The distance to the site's neighbours, substitution energy and change in volume per atom of point defects in crystals that contain silicon

Calculations with MACE-MPA-0+D3(BJ) in MACE give the distance to the site's neighbours, substitution energy and change in volume per atom for each of the 8 point defects in crystals that contain silicon in the table.

```
crystal      crystal structure                      defect  mean distance to neighbours (Å)  substitution energy (eV)  change in volume (%)
Si3Ge3N8                    Pm   O-doped, cell of 28 atoms                           1.8556                    -1.769                 0.338
ZnSiN2                     R3m  Cu-doped, cell of 28 atoms                           1.9724                     1.270                -1.116
MgSiN2                  Pna2_1  Li-doped, cell of 32 atoms                           2.0857                     1.377                -0.931
SiS2                      Ibam   P-doped, cell of 36 atoms                           2.1845                     1.825                 0.534
BaSi2                   P4_332  As-doped, cell of 24 atoms                           2.5693                    -0.431                 0.725
Co8Si7Ge                    R3  Pt-doped, cell of 32 atoms                           2.5999                     0.714                 2.014
Ti4Pt4SiGe3               Amm2  Sc-doped, cell of 24 atoms                           2.6296                    -0.630                 1.050
CdCuAgSiS4                 I-4  Tl-doped, cell of 32 atoms                           2.7412                     1.027                 1.284
```

The change in volume per atom ranges from -1.116 % for Cu-doped ZnSiN2 to 2.014 % for Pt-doped Co8Si7Ge. Crystals with a larger distance to the site's neighbours tend to have a larger change in volume per atom as well, though not without exception. Not every pair follows the tendency. Cu-doped ZnSiN2 has the larger distance to the site's neighbours (1.9724 Å, compared with 1.8556 Å for O-doped Si3Ge3N8), yet its change in volume per atom is smaller (-1.116 %, compared with 0.338 %). Compare As-doped BaSi2 and Pt-doped Co8Si7Ge. With a distance to the site's neighbours of 2.5693 Å and 2.5999 Å, they are almost alike in this respect, yet the change in volume per atom is 0.725 % for As-doped BaSi2 and 2.014 % for Pt-doped Co8Si7Ge. A mean change in volume per atom of -0.570 % is found for the 3 crystals that contain nitrogen, against 1.121 % for the remaining ones.